**Results for crystals that contain cadmium: elastic constant C12, band gap, elastic constant C13 and elastic constant C11**

The table lists the calculated elastic constant C12, band gap, elastic constant C13 and elastic constant C11 of 8 crystals that contain cadmium. All values were obtained with AM05 in SIESTA 5.4.2.

```
crystal     structure  C12 (GPa)  band gap (eV)  C13 (GPa)  C11 (GPa)
MgCdO2           P3m1       82.8           0.82       84.2        139
Cd2NF            R-3m       81.5           0.00       70.5        163
CdCuS2           P3m1       53.6           0.00       53.0         82
InCd2AgSe4      I-42m       48.8           0.25       48.0         64
CdS          wurtzite       48.4           1.34       40.6         81
MgCd2Se3       P6_3mc       40.0           1.18       34.2         69
Ga2CdS4           I-4       25.3           2.30       31.2         57
MgCd2Te3       P6_3mc       29.3           1.19       23.7         54
```

The elastic constants C12 and band gaps in the table are broadly anticorrelated: crystals with a higher elastic constant C12 mostly show a smaller band gap. An exception to this trend is MgCdO2: its elastic constant C12 is higher than that of CdCuS2 (82.8 GPa vs 53.6 GPa), yet its band gap is larger (0.82 eV vs 0.00 eV). InCd2AgSe4 and CdS have nearly the same elastic constant C12 (48.8 GPa and 48.4 GPa), but their band gaps differ clearly (0.25 eV and 1.34 eV). With AM05, band gaps are generally underestimated relative to measured values.